I calculated the outward shift of the neighbours, gap between filled and empty levels, maximum shift of a host atom and defect formation energy of 8 point defects in crystals that contain oxygen with PBE in VASP, and the results are in the table below.

| crystal | crystal structure | defect | mean outward shift of neighbours (Å) | gap between filled and empty levels (eV) | max. shift of a host atom (Å) | defect formation energy (eV) |
|---|---|---|---|---|---|---|
| GaInO3 | P6_3/mmc | In-on-Ga antisite, cell of 30 atoms | 0.1 | 1.35 | 0.15 | 1.1 |
| Mg2SiO4 | spinel | Mg-on-Si antisite, cell of 56 atoms | 0.3 | 0.00 | 0.27 | 6.2 |
| AlInO3 | R32 | Al vacancy, cell of 39 atoms | 0.2 | 0.00 | 0.29 | 11.3 |
| LuAl3O6 | R3 | Al vacancy (site 2 of 3), cell of 39 atoms | 0.2 | 0.00 | 0.32 | 11.1 |
| SiO2 | Pna2_1 | O vacancy (site 1 of 2), cell of 23 atoms | −0.3 | 5.48 | 0.69 | 5.0 |
| TiSiO4 | F-43m | Ti vacancy, cell of 23 atoms | 0.1 | 0.40 | 0.76 | 16.7 |
| TeO2 | P4_32_12 | Te vacancy, cell of 23 atoms | 0.7 | 1.27 | 1.13 | 5.2 |
| WO3 | P-1 | W vacancy (site 3 of 4), cell of 31 atoms | −0.4 | 0.44 | 1.84 | 3.0 |

Looking down the columns, the crystals with the higher defect formation energy usually have the smaller gap between filled and empty levels. Compare the Ti vacancy in TiSiO4 and the Mg-on-Si antisite in Mg2SiO4: the defect formation energy is higher for the Ti vacancy in TiSiO4 (16.7 eV, against 6.2 eV), but the gap between filled and empty levels is larger (0.40 eV, against 0.00 eV). The defects are neutral, and their energies are for atoms exchanged with the pure elements.